Table of effective electron mass, density and mean nearest-neighbour distance: crystals that contain niobium

The table below lists the effective electron mass, density and mean nearest-neighbour distance of 12 crystals that contain niobium, which I calculated with revTPSS in VASP 6.6.1.

| crystal | electron mass (mₑ) | density (g/cm³) | mean nearest-neighbour distance (Å) |
|---|---|---|---|
| NbFeSb (half-Heusler) | 0.310 | 8.7 | 2.5567 |
| Nb4Fe4Sb3As (P-43m) | 0.281 | 8.6 | 2.5183 |
| NbCoGe (half-Heusler) | 1.596 | 8.4 | 2.4377 |
| Cs2TaNbO6 (Fm-3m) | 0.397 | 7.5 | 2.2315 |
| Nb4Co4Si3Ge (P-43m) | 0.226 | 7.3 | 2.4139 |
| NbCoSi (half-Heusler) | 0.218 | 6.9 | 2.4156 |
| Rb2TaNbO6 (Fm-3m) | 0.392 | 6.7 | 2.1932 |
| KNaNbBiO6 (F-43m) | 0.249 | 5.5 | 2.1917 |
| Li2NbBiO6 (Fm-3m) | 0.260 | 5.1 | 2.1728 |
| Li2TaNbO6 (Fm-3m) | 0.397 | 5.1 | 2.1440 |
| Cs3NbO8 (I-42m) | 2.260 | 4.4 | 1.9279 |
| Mg2NbAlO6 (Fm-3m) | 0.297 | 4.0 | 2.0277 |

Of all entries, NbFeSb comes out with the highest density (8.7 g/cm³). The lowest density is that of Mg2NbAlO6, at 4.0 g/cm³. Sorting by density roughly sorts by mean nearest-neighbour distance too, since higher densities tend to come with larger mean nearest-neighbour distances. An exception is Cs2TaNbO6: its density is higher than that of NbCoSi (7.5 g/cm³ against 6.9 g/cm³), yet its mean nearest-neighbour distance is smaller (2.2315 Å against 2.4156 Å).